For 20 crystals that contain mercury, the table gives the density and volume per atom as calculated with CHGNet 0.3.0 in the chgnet package. The formula gives the mean atomic mass directly, independent of the calculations.

```
crystal	density (g/cm³)	mean atomic mass (u)	volume per atom (Å³)
HgF2 (fluorite)	8.865	79.5	14.9
AlHgO2 (R-3m)	9.131	64.9	11.8
La2NiHgO6 (R-3)	7.951	63.3	13.2
MgHgF4 (Cmmm)	5.759	50.1	14.5
PrHg2 (P6/mmm)	11.333	180.7	26.5
Zn2Cd3Hg2Te7 (R3m)	6.066	125.9	34.5
HgS (rock salt)	8.884	116.3	21.7
HgSe (wurtzite)	7.528	139.8	30.8
MgHgSe2 (P-4m2)	5.486	95.7	29.0
Ba2Ca2Cu3HgO8 (P4/mmm)	5.960	54.6	15.2
ZnHg2Te3 (Imm2)	6.866	141.6	34.2
Hg3WPb3Sb2O14 (P321)	7.476	81.5	18.1
ZnHg4Se5 (R3m)	7.164	126.3	29.3
Ti3Hg (Pm-3n)	8.022	86.0	17.8
LaHg (CsCl type)	9.334	169.8	30.2
Cd5HgTe3Se3 (Cm)	5.769	115.2	33.2
CuAgHgGeSe4 (Ama2)	6.110	95.1	25.8
CdHg2 (P6/mmm)	11.284	171.2	25.2
Cr2HgS4 (spinel)	5.207	61.8	19.7
LaHg2 (P6/mmm)	10.948	180.0	27.3
```

- On the whole, the crystals with the higher mean atomic mass also have the larger volume per atom.
- PrHg2 and Zn2Cd3Hg2Te7 break the tendency. The mean atomic mass is higher for PrHg2 (180.7 u, against 125.9 u), while the volume per atom is smaller for PrHg2 (26.5 Å³, against 34.5 Å³).
- Another exception appears when we compare CdHg2 with Cd5HgTe3Se3. Although CdHg2 shows the higher mean atomic mass (171.2 u against 115.2 u for Cd5HgTe3Se3), its volume per atom is smaller, with 25.2 Å³ against 33.2 Å³.